Below are 9 crystals of three elements. For each, the density and Fermi velocity were calculated. The calculations used PBEsol in VASP 6.6.1.

| crystal | density (g/cm³) | mean Fermi velocity (×10⁵ m/s) |
|---|---|---|
| CdPd2Pt (C2/m) | 13.8 | 3.3 |
| Ge2SnC (P-4m2) | 6.0 | 5.6 |
| AlCo2Rh (R-3m) | 8.6 | 2.3 |
| Li2AgGe (Heusler) | 5.6 | 10.1 |
| AlWC2 (P-6m2) | 8.5 | 7.9 |
| ScNbGe2 (Amm2) | 6.8 | 3.6 |
| ScGaSb2 (R-3m) | 6.2 | 5.9 |
| TmNiAs (half-Heusler) | 9.3 | 0.6 |
| AlW2C (R-3m) | 12.9 | 3.6 |

Where the density is higher, the Fermi velocity is mostly lower. CdPd2Pt and TmNiAs break the tendency. With 13.8 g/cm³, the density of CdPd2Pt is higher than the 9.3 g/cm³ of TmNiAs. Its Fermi velocity, 3.3 ×10⁵ m/s, is higher than the 0.6 ×10⁵ m/s of TmNiAs.